Bulk modulus, mean nearest-neighbour distance and shear modulus in a set of crystals of space group P2/m

Using Quantum ESPRESSO 7.5 at the LDA level, I obtained the bulk modulus, mean nearest-neighbour distance and shear modulus for 6 crystals of space group P2/m, as tabulated below.

```
crystal    bulk modulus (GPa)  mean nearest-neighbour distance (Å)  shear modulus (GPa)
SrCaBrN                  61.3                                2.620                 36.8
YScIn2N4                192.0                                2.283                100.4
YScGaInN4               201.1                                2.254                 81.4
YSc2AlN4                213.7                                2.193                145.3
YAlIn2N4                182.1                                2.182                107.5
Sc2AlInN4               226.5                                2.158                137.2
```

I observe a tendency for the mean nearest-neighbour distance to decrease as the shear modulus increases, with some exceptions. An exception: YScIn2N4 has a higher shear modulus than YScGaInN4 (100.4 GPa against 81.4 GPa), yet its mean nearest-neighbour distance of 2.283 Å is larger than the 2.254 Å of YScGaInN4.